# Crystals of space group P4/mmm: calculated maximum zone-centre phonon frequency without LO shift and elastic constant C12

This table gives maximum zone-centre phonon frequency without LO shift and elastic constant C12 for 9 crystals of space group P4/mmm. The values are not measured. They were calculated with MACE-MPA-0, using MACE.

```
crystal    max. phonon at Γ, no LO shift (cm⁻¹)  C12 (GPa)
CsSrI2Cl                                  213.7        3.6
FeGe2                                     228.2       92.6
FeCo2Ni                                   239.2      154.3
CoNi6Pd                                   255.5      164.3
Fe6NiPt                                   258.0       83.5
Ti2NbRu3                                  300.4      123.4
TiAl2Ru3                                  319.2      123.5
HfCrC2                                    660.8      159.9
LiSn2BiO6                                 748.6       76.5
```

LiSn2BiO6 has the highest maximum zone-centre phonon frequency without LO shift, 748.6 cm⁻¹. CsSrI2Cl has the lowest, 213.7 cm⁻¹. There is no clear trend linking the maximum zone-centre phonon frequency without LO shift to the elastic constant C12 in this set of crystals. For the 3 crystals that contain iron, the mean maximum zone-centre phonon frequency without LO shift is 241.8 cm⁻¹, compared with 416.4 cm⁻¹ for the others.